## Computed maximum zone-centre phonon frequency without LO shift, density of states near the Fermi level and mean nearest-neighbour distance, crystals that contain nitrogen

Below are maximum zone-centre phonon frequency without LO shift, density of states near the Fermi level and mean nearest-neighbour distance for 6 crystals that contain nitrogen. All values come from WC calculations run in SIESTA.

```
crystal  structure  max. phonon at Γ, no LO shift (cm⁻¹)  DOS within 0.2 eV of the Fermi level (states/eV per atom)  mean nearest-neighbour distance (Å)
TiVCN       P4/mmm                                   653                                                       0.51                                 2.08
ZrTiN2      P4/mmm                                   580                                                       0.40                                 2.21
TiNbCN      P4/mmm                                   615                                                       0.38                                 2.17
TiTaCN      P4/mmm                                   627                                                       0.36                                 2.17
Sr2N          R-3m                                   372                                                       0.29                                 2.58
ZrN      NiAs type                                   641                                                       0.27                                 2.29
```

In general, the density of states near the Fermi level decreases as the mean nearest-neighbour distance increases, though not in every case. The trend does not always hold. ZrTiN2 has a larger mean nearest-neighbour distance than TiTaCN (2.21 Å against 2.17 Å), yet its density of states near the Fermi level is higher: 0.40 states/eV per atom compared with 0.36 states/eV per atom. At 0.51 states/eV per atom, the density of states near the Fermi level of TiVCN is the highest in the table. At 0.27 states/eV per atom, that of ZrN is the lowest. The calculations say nothing about whether all of these crystals can be prepared. A number of them are purely hypothetical so far.